# Exercise: minimum direct gaps for a set of crystals of three elements

We calculated the minimum direct gaps for 13 crystals of three elements with PBEsol in FLEUR. The results are given in the table. We took the crystal structures as previously relaxed with PBE+D3(BJ). The mean atomic mass needed no calculation of the kind described above, since it followed from the formula alone.

```
crystal   structure  minimum direct gap (eV)  mean atomic mass (u)
Al2SeS          R3m                      2.4                  41.2
AlBN2         P-6m2                      2.3                  16.5
WSeS            R3m                      1.8                  98.3
MoTeSe          R3m                      1.4                 100.8
InSbS3         C2/m                      1.2                  66.6
ZrSeS          P3m1                      1.2                  67.4
Mo2TeSe3       P3m1                      1.1                  92.7
Mg2PI           R3m                      1.1                  51.6
GaInS2       P6_3mc                      0.9                  62.2
GaInS2          R3m                      0.8                  62.2
InAgI4         P2/m                      0.8                 121.7
In2SeS        P-6m2                      0.3                  85.2
Mg2PCl          R3m                      0.2                  28.8
```

The largest minimum direct gap in the table belonged to Al2SeS, at 2.4 eV, while Mg2PCl had the smallest minimum direct gap, at 0.2 eV. We found no clear connection between minimum direct gap and mean atomic mass among these crystals. Taking only the 5 crystals that contain indium, we obtained a mean minimum direct gap of 0.8 eV, compared with 1.4 eV for all others.